The table lists the mean nearest-neighbour distance and surface energy of 12 films with (11-20) faces, as calculated with MACE-MPA-0 in MACE.

```
crystal	crystal structure	film	mean nearest-neighbour distance (Å)	surface energy (J/m²)
Cs2GaAgCl6(11-20)	P-3m1	7.4 Å	2.63	0.11
Na3Li3Sb2(11-20)	P3m1	5.1 Å	2.85	0.23
SrIn2SbP(11-20)	P6_3mc	4.4 Å	2.73	0.42
NaLi5P2(11-20)	P3m1	8.6 Å	2.53	0.56
Ga2AsP(11-20)	R3m	8.0 Å	2.38	0.62
In3Pd2(11-20)	P-3m1	9.1 Å	2.75	0.71
SrMg2As2(11-20)	P-3m1	17.6 Å	2.76	0.75
Ga2CO(11-20)	P3m1	6.7 Å	1.93	0.78
MgSiO3(11-20)	R3c	4.9 Å	1.79	0.83
Si2GeC(11-20)	R3m	5.0 Å	2.01	0.86
NiAs(11-20)	NiAs type	5.5 Å	2.36	0.98
WN(11-20)	WC type	10.0 Å	2.11	2.25
```

In general, the surface energy is lower where the mean nearest-neighbour distance is larger. One exception is given by SrMg2As2(11-20) and Cs2GaAgCl6(11-20), with values of mean nearest-neighbour distance of 2.76 Å and 2.63 Å and values of surface energy of 0.75 J/m² and 0.11 J/m². Here the crystal with the larger mean nearest-neighbour distance, SrMg2As2(11-20), has the higher surface energy. Against the tendency as well, a surface energy of 0.98 J/m² is computed for NiAs(11-20), which is higher than the 0.78 J/m² of Ga2CO(11-20), although the mean nearest-neighbour distance of NiAs(11-20) (2.36 Å) is larger than that of Ga2CO(11-20) (1.93 Å).